## Crystals of space group Im-3m: mean nearest-neighbour distance, transverse speed of sound and Young's modulus

This table summarises the mean nearest-neighbour distance, transverse speed of sound and Young's modulus of 10 crystals of space group Im-3m. The values are not measured but were calculated with SevenNet-l3i5 in SevenNet.

```
crystal      mean nearest-neighbour distance (Å)  transverse speed of sound (km/s)  Young's modulus (GPa)
Cd7Pd3                                    2.8046                               1.1                     29
Cs3KBr4                                   3.7476                               1.3                     17
CsK3Br4                                   3.6018                               1.4                     17
Y4In3Cu                                   3.2224                               1.7                     46
Y4InCu3                                   3.0987                               2.0                     66
Al7Pd3                                    2.5861                               2.2                     68
Ti3Co5                                    2.5169                               2.3                    108
Ti3Ru5                                    2.6638                               2.7                    187
Ba4Zr3HfO12                               2.2905                               3.7                    227
YAl3F12                                   1.8282                               4.0                    121
```

In general, the Young's modulus increases with the transverse speed of sound, although the correspondence is not strict. CsK3Br4 departs from this tendency. Its transverse speed of sound is higher than that of Cd7Pd3 (1.4 km/s against 1.1 km/s), yet its Young's modulus is lower (17 GPa against 29 GPa).